The table below lists the density and mean nearest-neighbour distance of 7 crystals that contain phosphorus, calculated with PBE in CP2K. The column for mean atomic mass came from the formula alone, not from the calculations.

| crystal | structure | density (g/cm³) | mean nearest-neighbour distance (Å) | mean atomic mass (u) |
|---|---|---|---|---|
| AlP | zinc blende | 2.3 | 2.3853 | 29.0 |
| B6Sb3AsP2 | P31m | 5.1 | 2.0684 | 47.3 |
| AlTlSbP | P3m1 | 5.5 | 2.6064 | 96.0 |
| V6PN2 | P312 | 5.6 | 2.0379 | 40.5 |
| Pd8PI | P-4 | 9.9 | 2.4209 | 100.9 |
| Ta3NbAsP3 | Cm | 10.2 | 2.5447 | 100.4 |
| WP | rock salt | 11.7 | 2.4771 | 107.4 |

Of the crystals in the table, WP had the highest density (11.7 g/cm³) and AlP the lowest density (2.3 g/cm³). As a tendency, a higher density went with a higher mean atomic mass in this table. V6PN2 and B6Sb3AsP2 went against the tendency. The density was higher for V6PN2 (5.6 g/cm³) than for B6Sb3AsP2 (5.1 g/cm³), while the mean atomic mass of V6PN2 (40.5 u) was lower than that of B6Sb3AsP2 (47.3 u). More room per atom (15.463 Å³ for B6Sb3AsP2, 11.941 Å³ for V6PN2) explained why B6Sb3AsP2 was less dense than V6PN2 even with heavier atoms. AlTlSbP and V6PN2 were close in density, at 5.5 g/cm³ and 5.6 g/cm³, yet far apart in mean atomic mass, at 96.0 u and 40.5 u.

Volumes from PBE tend to be slightly larger than measured ones, which makes the densities slightly too low. Some of these crystals exist only on paper, and calculations of this kind do not tell whether they can be made.